The table lists distance to the site's neighbours, maximum atomic spin moment, change in volume per atom and gap between filled and empty levels for 11 point defects in crystals that contain vanadium. All values were calculated at the r2SCAN level with the unnamed code.

| crystal | crystal structure | defect | mean distance to neighbours (Å) | max. spin moment of an atom (μB) | change in volume (%) | gap between filled and empty levels (eV) |
|---|---|---|---|---|---|---|
| ScVO4 | I4_1/a | Pb-doped, cell of 24 atoms | 2.06 | 0.221 | 4.9 | 0.00 |
| Mg2V2O7 | C2/m | P-doped, cell of 33 atoms | 2.20 | 0.404 | 4.6 | 0.68 |
| LaVO4 | P2_1/c | Sn-doped, cell of 24 atoms | 1.97 | 0.715 | 3.0 | 1.12 |
| Ba3V2O8 | R-3m | Zr-doped, cell of 26 atoms | 1.95 | 0.413 | 3.0 | 0.74 |
| Ta2VO6 | P4_2/mnm | S-doped, cell of 36 atoms | 2.31 | 2.263 | 2.8 | 0.35 |
| Na3VO4 | I-42m | Hf-doped, +2.4% biaxial strain in the (001) plane, cell of 32 atoms | 1.95 | 0.210 | 2.8 | 0.12 |
| LuVO4 | I4_1/a | Sn-doped, cell of 24 atoms | 1.95 | 0.145 | 2.7 | 0.00 |
| BiVO4 | I4_1/amd | 12.5% W | 1.77 | 0.718 | 1.7 | 0.50 |
| VCr2AlO6 | R3 | Ga-doped, cell of 40 atoms | 1.99 | 2.457 | 0.8 | 0.91 |
| V2O5 | C2/c | 3.33% N | 1.85 | 0.689 | 0.6 | 0.89 |
| ScV2AgO7 | C2 | W-doped, cell of 33 atoms | 1.80 | 0.657 | 0.5 | 0.29 |

Where the gap between filled and empty levels is larger, the maximum atomic spin moment is usually larger too. Compare Zr-doped Ba3V2O8 (gap between filled and empty levels 0.74 eV, maximum atomic spin moment 0.413 μB) with S-doped Ta2VO6 (gap between filled and empty levels 0.35 eV, maximum atomic spin moment 2.263 μB). Here the crystal with the larger gap between filled and empty levels has the smaller maximum atomic spin moment.